For 12 films that contain antimony, the table gives mean nearest-neighbour distance and surface energy. The values come from PET-MAD-S 1.6 calculations that I run in UPET.

| crystal | crystal structure | film | mean nearest-neighbour distance (Å) | surface energy (J/m²) |
|---|---|---|---|---|
| Rb2SbBr6(111) | Fm-3m | 12.3 Å | 2.899 | 0.09 |
| AlIn4Sb3N2(11-20) | R3m | 4.1 Å | 2.317 | 0.19 |
| BiSb(001) | P2/c | 9.6 Å | 2.908 | 0.38 |
| AlIn2Sb2As(11-20) | P3m1 | 4.4 Å | 2.609 | 0.40 |
| GaInSb2(11-20) | R3m | 4.5 Å | 2.663 | 0.41 |
| AlGaSbP(11-20) | P3m1 | 4.1 Å | 2.375 | 0.45 |
| InAlSb2(11-20) | R3m | 6.8 Å | 2.693 | 0.55 |
| AlGa4Sb5(100) | Imm2 | 6.5 Å | 2.642 | 0.61 |
| Al3Ga2Sb4As(11-20) | R3m | 6.5 Å | 2.582 | 0.65 |
| LaPd2Sb2(100) | P4/nmm | 4.7 Å | 2.726 | 0.68 |
| Al2Ga2SbAs3(11-20) | R3m | 10.2 Å | 2.464 | 0.69 |
| LaCuSb2(100) | P4/nmm | 6.5 Å | 2.849 | 0.84 |

The mean nearest-neighbour distance ranges from 2.317 Å for AlIn4Sb3N2(11-20) up to 2.908 Å for BiSb(001). Sorting by surface energy does not bring the mean nearest-neighbour distance into any clear order in this set.